For 16 films that contain cobalt we calculated the density of states near the Fermi level and maximum atomic spin moment with r2SCAN in the unnamed code, and the table collects those values.

| crystal | crystal structure | film | DOS within 0.2 eV of the Fermi level (states/eV per atom) | max. spin moment of an atom (μB) |
|---|---|---|---|---|
| Zr3MnCo2B3C3(100) | – | 10 Å, Mn at the surface | 0.4 | 3.492 |
| MnAlCo2(110) | – | 10 Å, Al at the surface | 0.5 | 3.477 |
| FeCo(110) | CsCl type | 10.0 Å | 0.4 | 3.132 |
| Fe3Co5Mo2(110) | – | 10 Å, Mo at the surface | 0.6 | 3.068 |
| Fe2Co3Pt(100) | – | 8 Å, Pt at the surface | 0.7 | 3.064 |
| Fe3Co5Ag2(110) | – | 10 Å, Ag at the surface | 0.5 | 3.032 |
| FeCo8Ni3(10-10) | P-31m | 3.7 Å | 0.8 | 2.932 |
| Sr2CoCu2S2O2(100) | I4/mmm | 7.6 Å | 0.1 | 2.426 |
| CoPt3(111) | – | 11 Å, Co at the surface | 0.8 | 2.292 |
| Co3Rh(311) | Cu3Au type | 4.3 Å | 0.8 | 2.192 |
| AlCo3Cu5(100) | – | 8 Å, Co at the surface | 0.5 | 2.138 |
| AlCoNiIr(110) | – | 8 Å, Ni at the surface | 0.7 | 1.938 |
| CoCuSn4(101) | P4/mmm | 3.6 Å | 0.6 | 1.869 |
| Al4Co3Ni2Ru3(100) | P2/m | 6.1 Å | 0.7 | 1.727 |
| TiCoGe(10-10) | P-62m | 15.8 Å | 0.4 | 1.688 |
| Al5Co4Pt(110) | P4/mmm | 4.0 Å | 0.5 | 1.630 |

For density of states near the Fermi level and maximum atomic spin moment, there's no clear pattern across the table. Take the 5 crystals that contain iron. Their mean maximum atomic spin moment is 3.046 μB. For the remaining crystals it's 2.261 μB. The maximum atomic spin moment spans from 1.630 μB for Al5Co4Pt(110) up to 3.492 μB for Zr3MnCo2B3C3(100).